The following table gives 15 point defects in crystals that contain silicon together with their distance to the site's neighbours and change in volume per atom, as obtained from PBE calculations run in GPAW.

```
crystal     crystal structure                                                               defect  mean distance to neighbours (Å)  change in volume (%)
La3Si2                 P4/mbm                                           Lu-doped, cell of 30 atoms                             3.13                −1.002
Hf2Si2SeS                P4mm                                           Cl-doped, cell of 24 atoms                             2.75                 1.498
HfTiSi4                  F222                                            W-doped, cell of 36 atoms                             2.70                −1.730
Si2Ge13Sn                P3m1                                                             7.69% In                             2.68                 2.574
ZrTi3Si4                   Pm                                                              8.33% V                             2.66                −0.629
BaNaLi4Si2               Pmm2                                                             6.25% Ga                             2.65                −0.662
SiGe3                      Cm                                           Sb-doped, cell of 32 atoms                             2.64                 2.100
Cr2MoSi6                 C222                                           Ta-doped, cell of 36 atoms                             2.60                 0.895
Si2Sn                   I-4m2                                                                5% As                             2.53                 0.890
Si3Ge                    Fmm2                                                              4.17% P                             2.38                −0.326
Si13Ge                    R3m                                            P-doped, cell of 42 atoms                             2.36                −0.585
SiGe                     Amm2  Co-doped, −1.2% biaxial strain in the (100) plane, cell of 32 atoms                             2.30                −0.067
Si3Ge2                   C2/m                                                              16.7% B                             2.10                −8.879
Si6GeSn2C7               P3m1                                                              16.7% V                             2.00                −1.391
SiGeO4                     C2                                                              4.17% N                             1.71                −0.657
```

If you compare the change in volume per atom with the distance to the site's neighbours crystal by crystal, no clear trend appears.